For 7 point defects in crystals that contain tellurium I calculated the maximum shift of a host atom and defect formation energy with PET-OMAD-S+D3(BJ), running the calculations in UPET 0.3.1. The results are in the table that follows.

```
crystal	crystal structure	defect	max. shift of a host atom (Å)	defect formation energy (eV)
PbBi4Te7	P-3m1	Te vacancy (site 3 of 4), cell of 35 atoms	0.284	1.6
MgCd3Te2Se2	Pm	Te interstitial, cell of 33 atoms	1.478	1.4
Mg4TeSe3	R3m	Se vacancy (site 2 of 3), −3% biaxial strain in the (0001) plane, cell of 31 atoms	0.404	4.0
Bi6TeSe5	P3m1	Se vacancy (site 5 of 5), cell of 35 atoms	0.225	1.5
BiSb3Te5Se	–	Sb vacancy (site 3 of 3), sheet, cell of 19 atoms	2.424	1.3
Al2TeSe	R3m	Se vacancy, cell of 27 atoms	0.417	3.6
Mg3TeSe2	P-3m1	Cu interstitial, cell of 55 atoms	0.186	0.7
```

The highest defect formation energy in the table belongs to the Se vacancy in Mg4TeSe3, at 4.0 eV, and the lowest to the Cu interstitial in Mg3TeSe2, at 0.7 eV. Knowing the maximum shift of a host atom of a crystal in this table tells me little about its defect formation energy. All defects here are neutral. Their energies refer to atoms exchanged with the pure elements.